We calculated the density of states near the Fermi level and defect formation energy of 12 point defects in crystals that contain tungsten with PBEsol in CP2K 2026.2. The table gives the values.

| crystal | crystal structure | defect | DOS within 0.4 eV of the Fermi level (states/eV per atom) | defect formation energy (eV) |
|---|---|---|---|---|
| TaNbW2 | P2/m | Nb-on-W antisite, cell of 32 atoms | 0.69 | 0.15 |
| MgW | Cmmm | W vacancy, −1.5% biaxial strain in the (001) plane, cell of 35 atoms | 0.59 | 2.99 |
| NbW3Mo3 | R3m | Nb vacancy, cell of 27 atoms | 0.54 | 4.16 |
| WMoN2 | P-6m2 | W-on-Mo antisite, cell of 32 atoms | 0.52 | 0.37 |
| WN | WC type | B interstitial, cell of 37 atoms | 0.42 | 2.89 |
| W2As3 | C2/m | W vacancy (8-fold site), cell of 29 atoms | 0.42 | 1.44 |
| WSiC2 | P6_3mc | Cu interstitial, cell of 33 atoms | 0.36 | 1.34 |
| W2MoSi6 | Fmmm | Si vacancy (next to 3 Mo, 5 Si and 2 W), cell of 26 atoms | 0.34 | 3.08 |
| Ta2Nb3WC3N3 | P31m | N interstitial, cell of 37 atoms | 0.31 | 3.14 |
| ZrNbW2N4 | Pmm2 | N vacancy (next to 2 Nb, 3 W and 1 Zr), cell of 31 atoms | 0.30 | 1.98 |
| Al10WMo | P312 | Al vacancy (site 4 of 5), cell of 35 atoms | 0.28 | 2.09 |
| NbW2Si6 | C222 | W-on-Nb antisite, cell of 36 atoms | 0.21 | 0.99 |

The defect formation energy ranged from 0.15 eV for the Nb-on-W antisite in TaNbW2 to 4.16 eV for the Nb vacancy in NbW3Mo3, so these two crystals had the lowest and the highest defect formation energy in the set. No clear connection between the defect formation energy and the density of states near the Fermi level was found in this set. All defects were treated as neutral. Their energies were taken relative to the pure elements, with which the atoms were exchanged.